The data cover 8 crystals that contain tin. Their densities of states near the Fermi level were computed in Quantum ESPRESSO 7.5 at the PBEsol level. A prior relaxation with r2SCAN provided the structures for these calculations. The mean atomic mass follows directly from the formula of each crystal.

| crystal | structure | DOS within 0.2 eV of the Fermi level (states/eV per atom) | mean atomic mass (u) |
|---|---|---|---|
| Ge2Sn | P3m1 | 0.1 | 88 |
| CdSnSe2 | P4/mmm | 0.2 | 97 |
| Cd3SnTe4 | P4/mmm | 0.3 | 121 |
| Pt3Sn | Cu3Au type | 0.3 | 176 |
| SiSn | Amm2 | 0.4 | 73 |
| SiSn | CsCl type | 0.5 | 73 |
| Y2MgAu2Sn | P3m1 | 0.7 | 119 |
| La2MgAu2Sn | P3m1 | 0.7 | 136 |

In this table, the mean atomic mass does not follow the density of states near the Fermi level in any clear way.